Calculations with PBE in VASP supply the band gaps of 12 crystals that contain strontium, which the following table sets side by side. A prior relaxation with PBEsol fixes the crystal structures used here. The mean atomic mass is simple arithmetic on the formula, not an output of the calculations.

<table>
<tr><th>crystal</th><th>structure</th><th>band gap (eV)</th><th>mean atomic mass (u)</th></tr>
<tr><td>SrCaHf2O6</td><td>P4/mmm</td><td>3.752</td><td>58</td></tr>
<tr><td>Sr2TiSnO6</td><td>Fm-3m</td><td>3.209</td><td>44</td></tr>
<tr><td>BaSrScTaO6</td><td>P4/nmm</td><td>3.176</td><td>55</td></tr>
<tr><td>Na2SrV4O12</td><td>P4/nbm</td><td>2.975</td><td>28</td></tr>
<tr><td>Sr2HfTiO6</td><td>P4/mmm</td><td>2.471</td><td>50</td></tr>
<tr><td>SrTiO3</td><td>P6_3/mmc</td><td>1.849</td><td>37</td></tr>
<tr><td>BaSrHfTiO6</td><td>P4/nmm</td><td>1.844</td><td>55</td></tr>
<tr><td>SrLi2Ta2Se7</td><td>I4/mmm</td><td>0.000</td><td>85</td></tr>
<tr><td>Sr3Ti2RuO9</td><td>P-3m1</td><td>0.000</td><td>40</td></tr>
<tr><td>Sr2NbSbTe6</td><td>P-3m1</td><td>0.000</td><td>116</td></tr>
<tr><td>SrRuO3</td><td>Cmcm</td><td>0.000</td><td>47</td></tr>
<tr><td>SrNbO3</td><td>Imma</td><td>0.000</td><td>46</td></tr>
</table>

On average, the band gap comes to 2.689 eV for the 3 crystals that contain hafnium and to 1.245 eV for the rest. The band gap and the mean atomic mass show no clear relation in this table.